# Table of change in volume per atom and distance to the site's neighbours for point defects in crystals that contain aluminium

For each of 10 point defects in crystals that contain aluminium, the table gives the change in volume per atom and distance to the site's neighbours as calculated with GAM in VASP 6.6.1.

```json
[
  {"crystal": "Al4In4AsP7", "crystal structure": "P2", "defect": "Sn-doped, cell of 32 atoms", "change in volume (%)": 2.773, "mean distance to neighbours (Å)": 2.73},
  {"crystal": "AlCo2Si2", "crystal structure": "P-3m1", "defect": "In-doped, cell of 45 atoms", "change in volume (%)": 1.527, "mean distance to neighbours (Å)": 2.44},
  {"crystal": "Al6C3N2", "crystal structure": "R-3m", "defect": "P-doped, cell of 44 atoms", "change in volume (%)": 2.792, "mean distance to neighbours (Å)": 2.20},
  {"crystal": "Mg2AlAgS4", "crystal structure": "I-42m", "defect": "Ca-doped, cell of 64 atoms", "change in volume (%)": 1.067, "mean distance to neighbours (Å)": 2.68},
  {"crystal": "AlN", "crystal structure": "zinc blende", "defect": "Zn-doped, cell of 54 atoms", "change in volume (%)": 0.865, "mean distance to neighbours (Å)": 2.04},
  {"crystal": "Al5Mo", "crystal structure": "R-3c", "defect": "Si-doped, cell of 48 atoms", "change in volume (%)": -0.653, "mean distance to neighbours (Å)": 2.72},
  {"crystal": "TiAlCu2", "crystal structure": "Heusler", "defect": "25% V", "change in volume (%)": -0.400, "mean distance to neighbours (Å)": 2.62},
  {"crystal": "AlNi", "crystal structure": "CsCl type", "defect": "Bi-doped, cell of 32 atoms", "change in volume (%)": 5.582, "mean distance to neighbours (Å)": 2.75},
  {"crystal": "Al10WMo", "crystal structure": "P312", "defect": "Sn-doped, cell of 36 atoms", "change in volume (%)": 1.521, "mean distance to neighbours (Å)": 2.82},
  {"crystal": "Al2Pt", "crystal structure": "antifluorite", "defect": "Ga-doped, cell of 48 atoms", "change in volume (%)": 0.150, "mean distance to neighbours (Å)": 2.62}
]
```

There is no evident connection here between distance to the site's neighbours and change in volume per atom. Compare Si-doped Al5Mo and Bi-doped AlNi: the distance to the site's neighbours differs little (2.72 Å against 2.75 Å), while the change in volume per atom differs markedly (−0.653 % against 5.582 %).